# Overview of elastic constant C44, bulk modulus and maximum zone-centre phonon frequency without LO shift in crystals that contain arsenic

All 8 crystals that contain arsenic in the table were calculated in UPET 0.3.1 with PET-MAD-S 1.6, and the elastic constant C44, bulk modulus and maximum zone-centre phonon frequency without LO shift given are the resulting values.

```
crystal,C44 (GPa),bulk modulus (GPa),"max. phonon at Γ, no LO shift (cm⁻¹)"
InAs (rock salt),20,61.69,105
Hg3As2 (Pn-3m),8,49.63,129
CsCd4AsN2 (P4/mmm),3,42.14,341
Al2BiAs (P3m1),25,54.24,347
K4AsF (R-3m),15,19.05,349
Al2In3Sb3As2 (R3m),22,50.48,359
Mg6As3P (R-3m),40,55.20,374
Al5B2As5P2 (R3m),48,83.03,623
```

The elastic constant C44 and the maximum zone-centre phonon frequency without LO shift go roughly together in this table, in that a higher elastic constant C44 usually comes with a higher maximum zone-centre phonon frequency without LO shift. Comparing InAs and CsCd4AsN2 shows an exception. The elastic constant C44 is higher for InAs (20 GPa) than for CsCd4AsN2 (3 GPa). The maximum zone-centre phonon frequency without LO shift, however, is lower for InAs (105 cm⁻¹) than for CsCd4AsN2 (341 cm⁻¹).

The 3 crystals that contain aluminium have a mean maximum zone-centre phonon frequency without LO shift of 443 cm⁻¹, compared with 260 cm⁻¹ for the rest. The maximum zone-centre phonon frequency without LO shift ranges from 105 cm⁻¹ for InAs up to 623 cm⁻¹ for Al5B2As5P2.